**A table of films with (111) faces that contain tin with their surface energy and mean nearest-neighbour distance**

Below are 9 films with (111) faces that contain tin. Their surface energy and mean nearest-neighbour distance come from PET-OMAD-S calculations carried out in UPET 0.3.1.

\begin{tabular}{lrrrr}
\hline
crystal & crystal structure & film & surface energy (J/m²) & mean nearest-neighbour distance (Å) \\
\hline
Cs2SnCl6(111) & Fm-3m & 17.9 Å & 0.1 & 2.7089 \\
Rb2SnCl6(111) & Fm-3m & 5.8 Å & 0.1 & 2.6516 \\
Ti3Sn(111) & Cu3Au type & 7.2 Å & 1.5 & 2.8273 \\
YSn3(111) & Cu3Au type & 5.4 Å & 0.6 & 3.1806 \\
Sn(111) & fcc & 10.9 Å & 0.4 & 3.2398 \\
PtSn2(111) & fluorite & 11.3 Å & 0.6 & 2.7468 \\
Cs2SnI6(111) & Fm-3m & 20.0 Å & 0.0 & 3.1200 \\
Sc3Sn(111) & Cu3Au type & 5.1 Å & 1.2 & 3.0265 \\
Mg3Sn(111) & Cu3Au type & 12.8 Å & 0.6 & 3.1165 \\
\hline
\end{tabular}

Among these crystals, Rb2SnCl6(111) has the smallest mean nearest-neighbour distance, 2.6516 Å, while that of Sn(111) is largest, 3.2398 Å. Knowing the mean nearest-neighbour distance of a crystal in this table says little about its surface energy.